Mean nearest-neighbour distance and surface energy for a set of films with (100) faces

The table below lists the mean nearest-neighbour distance and surface energy of 16 films with (100) faces, as calculated with PET-OMAD-S in UPET 0.3.1.

```
crystal        crystal structure    film  mean nearest-neighbour distance (Å)  surface energy (J/m²)
Ti2SiC(100)               P2_1/m  14.0 Å                                2.177                  1.461
Pt3W(100)                 I4/mmm   5.9 Å                                2.684                  2.643
PtSi(100)                   Pnma  11.1 Å                                2.393                  1.635
TaAs2(100)                  C2/m   8.1 Å                                2.597                  1.560
ZrHfSi2(100)              Pmn2_1   3.8 Å                                2.531                  2.055
In5Sb2P3(100)               Imm2   6.5 Å                                2.593                  0.558
NbAs(100)                 I4_1md   5.2 Å                                2.559                  2.420
HfO2(100)                 P2_1/c  10.0 Å                                2.021                  1.772
Rh2Sn(100)                  Pnma   5.5 Å                                2.596                  1.464
HfTiO4(100)                I-4m2   7.8 Å                                1.895                  0.791
InPt2As(100)              Pmn2_1   5.5 Å                                2.522                  1.207
TaNb(100)                   Cmmm   4.9 Å                                2.731                  2.495
Al5AsP4(100)                Imm2   5.8 Å                                2.350                  1.010
Mg5ZnO6(100)                C2/m  12.7 Å                                2.101                  0.940
AlSb(100)                  I-4m2  16.3 Å                                2.792                  0.531
TiSi2(100)                  Fddd   3.6 Å                                2.443                  2.155
```

No clear relation between the mean nearest-neighbour distance and the surface energy can be seen in this table. Although the mean nearest-neighbour distance is almost equal for ZrHfSi2(100) (2.531 Å) and InPt2As(100) (2.522 Å), a clear difference in surface energy is found, 2.055 J/m² compared with 1.207 J/m².